Values of formation energy, density and mean nearest-neighbour distance for crystals that contain aluminium

Below are 10 crystals that contain aluminium with their formation energy, density and mean nearest-neighbour distance. The values come from calculations with PET-OMat-S, run in UPET. Unlike the other values, the mean atomic mass follows directly from the formula.

| crystal | structure | formation energy (eV/atom) | mean atomic mass (u) | density (g/cm³) | mean nearest-neighbour distance (Å) |
|---|---|---|---|---|---|
| AlGa3SbP3 | Pmm2 | -0.3589 | 56.4 | 4.1 | 2.4226 |
| Al6NiCu2 | P-3m1 | -0.2779 | 38.6 | 4.1 | 2.4579 |
| AlAgS2 | P-4m2 | -0.7396 | 49.7 | 3.8 | 2.3589 |
| Y2AlGaN4 | I-4 | -1.1473 | 41.3 | 5.1 | 2.0268 |
| Al4P3N | P-43m | -0.6618 | 26.9 | 2.5 | 2.1379 |
| Al2Ga2PN3 | Fmm2 | -0.6852 | 33.3 | 4.2 | 1.9909 |
| Al2GaCd3As3Se3 | Cm | -0.5041 | 76.9 | 4.8 | 2.5183 |
| AlGaIn3Sb5 | R3m | -0.1065 | 105.0 | 5.1 | 2.7742 |
| YAlN2 | P-6m2 | -1.1231 | 36.0 | 4.2 | 2.1615 |
| Al2In2SbAs3 | Fmm2 | -0.2738 | 78.8 | 4.7 | 2.5706 |

The formation energy and the mean nearest-neighbour distance tend to go together. A higher formation energy usually comes with a larger mean nearest-neighbour distance. Al4P3N and AlAgS2 go against this. The formation energy of Al4P3N is higher, -0.6618 eV/atom against -0.7396 eV/atom. Yet its mean nearest-neighbour distance is smaller, 2.1379 Å against 2.3589 Å. Averaged over the 4 crystals that contain nitrogen, the formation energy is -0.9043 eV/atom. For the others it is -0.3768 eV/atom.